This table collects calculated basal-plane phonon-limited resistivity at 300 K, basal-plane Drude plasma energy, density and basal-plane product of resistivity and mean free path for 14 crystals that contain aluminium. The calculations were carried out in the unnamed code with r2SCAN.

| crystal | basal-plane phonon-limited resistivity at 300 K (μΩ cm) | basal-plane Drude plasma energy (eV) | density (g/cm³) | basal-plane product of resistivity and mean free path (×10⁻¹⁶ Ω m²) |
|---|---|---|---|---|
| AlRu (CsCl type) | 6.91 | 8.02 | 8.0 | 5.6 |
| AlCu3 (P4/mmm) | 4.13 | 8.98 | 7.5 | 7.1 |
| TiAl2Rh (P4/mmm) | 20.17 | 5.32 | 5.8 | 8.8 |
| AlCuIr (P3m1) | 16.45 | 5.99 | 11.6 | 9.9 |
| Al4CuIr (I422) | 16.55 | 6.13 | 6.7 | 10.6 |
| TiAlRu2 (P4/mmm) | 12.64 | 5.40 | 8.3 | 10.9 |
| TiNbAl2 (I4/mmm) | 20.79 | 4.62 | 5.0 | 11.7 |
| AlCo2Si2 (P-3m1) | 7.45 | 4.85 | 5.5 | 12.0 |
| Al3NiRu2 (P-3m1) | 3.45 | 5.39 | 7.4 | 13.7 |
| TiAl2Ag (P4/mmm) | 26.04 | 4.16 | 5.4 | 16.8 |
| Al5W (R32) | 18.23 | 4.33 | 5.8 | 18.1 |
| TaAl5 (R32) | 13.27 | 3.81 | 5.5 | 23.7 |
| TaAl3Rh2 (P4mm) | 46.27 | 2.56 | 8.9 | 33.9 |
| AlGa2AsN2 (P3m1) | 32.11 | 2.83 | 5.2 | 41.5 |

There is a general tendency for the basal-plane phonon-limited resistivity at 300 K to be lower where the basal-plane Drude plasma energy is higher. TiAl2Rh goes against this. Its basal-plane Drude plasma energy is higher than that of TaAl5 (5.32 eV against 3.81 eV), yet its basal-plane phonon-limited resistivity at 300 K is higher (20.17 μΩ cm against 13.27 μΩ cm). For the 3 crystals that contain ruthenium, the average basal-plane phonon-limited resistivity at 300 K comes to 7.67 μΩ cm, against 20.13 μΩ cm for the remaining crystals.